Calculated minimum direct gap, lattice parameter a and effective electron mass for crystals of space group R-3m that contain oxygen

Using SIESTA 5.4.2 with PBE+D3, the minimum direct gap, lattice parameter a and effective electron mass were calculated for 7 crystals of space group R-3m that contain oxygen. The table below shows what came out. The mean atomic mass in the table comes from the formula of each crystal, not from the calculations.

| crystal | minimum direct gap (eV) | mean atomic mass (u) | a (Å) | electron mass (mₑ) |
|---|---|---|---|---|
| KBiO2 | 1.649 | 70 | 3.62 | 0.337 |
| RbLaO2 | 3.487 | 64 | 3.74 | 0.676 |
| KLaO2 | 3.824 | 53 | 3.71 | 0.823 |
| NaLaO2 | 4.384 | 48 | 3.67 | 0.450 |
| MgZnO2 | 2.899 | 30 | 3.03 | 0.263 |
| NaAlO2 | 5.003 | 20 | 2.88 | 0.384 |
| LiAlO2 | 6.439 | 16 | 2.81 | 0.510 |

As a rule, crystals with a larger lattice parameter a also have a higher mean atomic mass, though the rule does not hold in every case. One exception is given by KLaO2 and KBiO2, with values of lattice parameter a of 3.71 Å and 3.62 Å and values of mean atomic mass of 53 u and 70 u. Here the crystal with the larger lattice parameter a, KLaO2, has the lower mean atomic mass. The crystal with the largest lattice parameter a is RbLaO2 (3.74 Å), and the one with the smallest lattice parameter a is LiAlO2 (2.81 Å).